The shear modulus and elastic constant C12 shown here were obtained from PET-OMat-S calculations in UPET for 11 crystals that contain manganese.

| crystal | structure | shear modulus (GPa) | C12 (GPa) |
|---|---|---|---|
| Li2MnCoAs2 | P-4m2 | 34.2 | 44.04 |
| Mn3Fe3Sn2N2 | P-4m2 | 47.1 | 61.83 |
| MnGa2Ru | P4/mmm | 47.0 | 77.43 |
| Mn2NiPd | P4/mmm | 47.9 | 79.21 |
| Sc2Mn2N3Cl3 | P-6m2 | 21.7 | 85.49 |
| Sr2MnCoO6 | P4/mmm | 70.1 | 90.82 |
| MgMn6Al2GaAs3 | P-6m2 | 70.3 | 91.28 |
| MnFe6CoPt2 | P4mm | 75.0 | 120.08 |
| Mn4Co3Ni | P4/mmm | 83.1 | 123.61 |
| Ti2VMn4W | R-3m | 94.4 | 138.18 |
| Mg2MnNi4RhC2 | I4/mmm | 84.0 | 141.03 |

- When the crystals were compared, those with a higher shear modulus mostly also had a higher elastic constant C12.
- The trend was broken by Mn3Fe3Sn2N2 and Sc2Mn2N3Cl3: although the shear modulus of Mn3Fe3Sn2N2 (47.1 GPa) was higher than that of Sc2Mn2N3Cl3 (21.7 GPa), its elastic constant C12 (61.83 GPa) was lower than that of Sc2Mn2N3Cl3 (85.49 GPa).
- The highest elastic constant C12 in the table was found for Mg2MnNi4RhC2, at 141.03 GPa, while the lowest elastic constant C12 was that of Li2MnCoAs2, at 44.04 GPa.